For 10 crystals that contain magnesium, the effective electron mass and volume per atom come from calculations with HSE06 in VASP 6.6.1. The table collects them.

```
crystal,electron mass (mₑ),volume per atom (Å³)
MgBeHg2Te4 (P3m1),0.1,31.7
MgZrTlIr (F-43m),0.9,18.1
MgAlNO (Pmc2_1),0.3,11.1
MgPbP2 (I-42d),0.1,26.2
MgZnC2N4 (I2_12_12_1),0.8,13.8
La2MgSiO6 (R-3),0.7,11.0
MgGeSbAs (P-4),0.1,27.7
NaMg4As2P (P4/mmm),0.4,23.5
La2MgGeO6 (R-3),1.4,11.7
LiMg2AlSe4 (I-42m),0.2,24.8
```

At the top of the range in volume per atom is MgBeHg2Te4, with 31.7 Å³. At the bottom is La2MgSiO6, with 11.0 Å³. Crystals with a larger effective electron mass mostly have a smaller volume per atom. MgZrTlIr and MgAlNO break the tendency. With 0.9 mₑ, MgZrTlIr has a larger effective electron mass than MgAlNO, which has 0.3 mₑ. Yet the volume per atom of MgZrTlIr, 18.1 Å³, is larger than that of MgAlNO, 11.1 Å³. Likewise, La2MgGeO6 and La2MgSiO6 run against the tendency. For La2MgGeO6, the effective electron mass is 1.4 mₑ and the volume per atom is 11.7 Å³. For La2MgSiO6, the values are 0.7 mₑ and 11.0 Å³. So La2MgGeO6 has the larger effective electron mass but the larger volume per atom. Of the crystals in the table, 3 contain oxygen. They average 11.3 Å³ in volume per atom. The remaining crystals average 23.7 Å³.